**Minimum direct gaps of crystals of space group R3m**

The table lists the minimum direct gaps of 9 crystals of space group R3m, calculated with PBE+D3 in CP2K 2026.2. We relax all structures with PBEsol before these calculations. The mean atomic mass column reflects the formula of each crystal, not a computed value.

\begin{tabular}{lrr}
\hline
crystal & mean atomic mass (u) & minimum direct gap (eV) \\
\hline
AlGa4N5 & 37.6 & 2.071 \\
Al2AsP & 40.0 & 2.203 \\
SiC & 20.0 & 3.183 \\
Si6SnC7 & 26.5 & 2.409 \\
Al3GaIn3P7 & 50.9 & 1.011 \\
Al2Ga3P5 & 41.8 & 1.859 \\
Al4InP5 & 37.8 & 2.018 \\
AlGaSbAs & 73.3 & 0.423 \\
MgZn4Te5 & 92.4 & 1.283 \\
\hline
\end{tabular}

SiC has the largest minimum direct gap in the table, at 3.183 eV, and AlGaSbAs the smallest, at 0.423 eV. A larger minimum direct gap usually goes with a lower mean atomic mass in this set. Compare Al2AsP and AlGa4N5. The minimum direct gap of Al2AsP is larger, 2.203 eV against 2.071 eV, yet its mean atomic mass of 40.0 u is higher than the 37.6 u of AlGa4N5. The mean minimum direct gap is 1.341 eV over the 4 crystals that contain gallium and 2.219 eV over the others.